Summary of band gap, volume per atom and density for crystals that contain hydrogen

Below are the band gap, volume per atom and density of 9 crystals that contain hydrogen, as calculated using PBEsol in Quantum ESPRESSO. Calculations of this kind do not show whether all of these crystals can be made, and some exist only on paper.

```
crystal   structure  band gap (eV)  volume per atom (Å³)  density (g/cm³)
ZrHgH6         R-3m          0.000                  8.24            7.500
La4HN3F2         Pm          1.334                 16.91            6.253
Mg2OsH6       Fm-3m          3.239                  8.05            5.615
CdH2         rutile          0.531                 11.41            5.553
Sr5As3H    P6_3/mcm          0.586                 26.50            4.622
Cs2KTeH      P4/mmm          1.547                 36.15            3.983
CsK2TeH      P4/mmm          2.123                 33.16            3.402
Li2HSeCl       Imma          3.238                 19.47            2.205
KHF2           R-3m          6.745                 16.92            1.917
```

There is a general tendency for the density to be lower where the band gap is larger. This does not hold for every pair. Mg2OsH6 has the larger band gap (3.239 eV against 1.547 eV for Cs2KTeH), yet its density is higher: 5.615 g/cm³ against 3.983 g/cm³. Mg2OsH6 and Li2HSeCl are almost level on band gap, at 3.239 eV and 3.238 eV, yet the density is 5.615 g/cm³ for the one and 2.205 g/cm³ for the other.